Table of band gap, effective hole mass and mean nearest-neighbour distance for crystals of two elements

This table holds the band gap, effective hole mass and mean nearest-neighbour distance that I calculated for 8 crystals of two elements. The calculations were done with optB86b-vdW in VASP. Unlike the other values, the mean atomic mass follows from the formula alone.

```
crystal             band gap (eV)  hole mass (mₑ)  mean nearest-neighbour distance (Å)  mean atomic mass (u)
KBr (CsCl type)               4.1            1.06                                3.417                  59.5
SnS2 (CdI2 type)              1.2            0.70                                2.592                  60.9
SiGe (zinc blende)            0.6            0.14                                2.425                  50.4
WS2 (P6_3/mmc)                1.0            0.71                                2.415                  82.7
Si5Sn (Imm2)                  0.3            0.19                                2.395                  43.2
TiO2 (I4_1/amd)               2.0            1.44                                1.940                  26.6
GeC (P6_3/mmc)                1.0            0.52                                1.864                  42.3
SiC (P6_3/mmc)                1.1            0.66                                1.787                  20.0
```

I find the largest effective hole mass for TiO2 (1.44 mₑ) and the smallest for SiGe (0.14 mₑ). In most cases I see a larger effective hole mass go along with a larger band gap.

SiC and WS2 are an exception. SiC has the larger band gap (1.1 eV against 1.0 eV). Yet its effective hole mass is smaller, at 0.66 mₑ against 0.71 mₑ. Averaged over the 3 crystals that contain silicon, the effective hole mass is 0.33 mₑ, against 0.89 mₑ for the remaining ones.